**Point defects in crystals that contain carbon: gap between filled and empty levels and defect formation energy**

The table that follows gathers 14 point defects in crystals that contain carbon together with their gap between filled and empty levels and defect formation energy. The values are not measured but calculated, with PBEsol as implemented in the unnamed plane-wave code.

| crystal | crystal structure | defect | gap between filled and empty levels (eV) | defect formation energy (eV) |
|---|---|---|---|---|
| K2PdC2 | P-3m1 | Pd vacancy, cell of 29 atoms | 1.463 | 1.622 |
| ZrSiC2 | P3m1 | Si vacancy (site 2 of 2), cell of 31 atoms | 0.788 | 5.923 |
| TiSiC2 | R3m | Si-on-C antisite (next to 1 Si and 3 Ti), −1% biaxial strain in the (0001) plane, cell of 64 atoms | 0.773 | 3.085 |
| SiC | P6_3mc | Si vacancy (site 2 of 2), cell of 31 atoms | 0.393 | 6.668 |
| Si4SnC5 | R3m | C-on-Si antisite (site 2 of 4), cell of 30 atoms | 0.353 | 4.165 |
| B4C | R-3m | C vacancy (2-fold site), cell of 59 atoms | 0.325 | 0.539 |
| Si2C3 | R3m | C vacancy (site 1 of 6), cell of 39 atoms | 0.202 | 3.433 |
| Si3SnC4 | P3m1 | Si-on-C antisite (site 3 of 4), −1.5% biaxial strain in the (0001) plane, cell of 32 atoms | 0.172 | 3.898 |
| HfSi4C5 | I-4 | C vacancy (next to 4 Si), cell of 39 atoms | 0.000 | 3.451 |
| Ag2CO3 | P2_1/m | Ag vacancy, cell of 35 atoms | 0.000 | −0.032 |
| BC2N | P222_1 | C vacancy (next to 2 C and 2 N), −0.8% biaxial strain in the (010) plane, cell of 63 atoms | 0.000 | 4.829 |
| GeSiC2 | P3m1 | Si interstitial, cell of 37 atoms | 0.000 | 9.377 |
| GePbC2 | P3m1 | Pb vacancy (site 1 of 2), cell of 31 atoms | 0.000 | 4.473 |
| NiCN2 | Cmcm | Ni vacancy, cell of 31 atoms | 0.000 | 0.949 |

The defect formation energy gives little indication of the gap between filled and empty levels here. The two do not appear to be related in any clear way. I treat all defects as neutral, and I give their energies for atoms exchanged with the pure elements.